Lattice parameter c and mean nearest-neighbour distance across crystals of space group C222 that contain sulfur

For 8 crystals of space group C222 that contain sulfur, the lattice parameter c and mean nearest-neighbour distance were calculated with PBEsol using VASP 6.6.1, and the results are collected below.

| crystal | c (Å) | mean nearest-neighbour distance (Å) |
|---|---|---|
| MgZn2S3 | 5.47 | 2.35 |
| La4Te2SO3 | 5.97 | 2.62 |
| La4Te2S3O | 6.35 | 2.76 |
| ZrHfTi2S8 | 6.96 | 2.42 |
| Zr2HfVS8 | 7.00 | 2.42 |
| Zr2HfGeS8 | 7.00 | 2.44 |
| Zr2HfNbS8 | 7.05 | 2.47 |
| Sc2GeSnSb2S8 | 7.61 | 2.59 |

Sc2GeSnSb2S8 has the largest lattice parameter c in the table, at 7.61 Å, and MgZn2S3 the smallest, at 5.47 Å. The mean nearest-neighbour distance does not follow the lattice parameter c in any clear way here. The 4 crystals that contain zirconium have a mean lattice parameter c of 7.00 Å, the others one of 6.35 Å.